Table of formation energy and band gap for crystals that contain oxygen

The table lists the calculated formation energy and band gap of 9 crystals that contain oxygen, obtained with LDA in VASP 6.6.1.

| crystal | structure | formation energy (eV/atom) | band gap (eV) |
|---|---|---|---|
| In2TeO | Ama2 | -0.605 | 0.22 |
| ZnCdO2 | P4/mmm | -1.331 | 0.00 |
| Mn2MoSnO7 | Cm | -1.788 | 0.26 |
| NbVO4 | P-6m2 | -2.398 | 0.00 |
| Zr3HfTe2S2O4 | P1 | -2.507 | 1.38 |
| SrCaZr4Sn2O12 | I4/mmm | -3.159 | 2.65 |
| TiSiO4 | P-6m2 | -3.185 | 3.98 |
| Y2SeO2 | I4/mmm | -3.392 | 2.13 |
| HfTiO4 | Pmc2_1 | -3.524 | 2.80 |

A larger band gap mostly goes with a lower formation energy. Against this tendency, In2TeO has a larger band gap than NbVO4 (0.22 eV and 0.00 eV) and still a higher formation energy (-0.605 eV/atom and -2.398 eV/atom).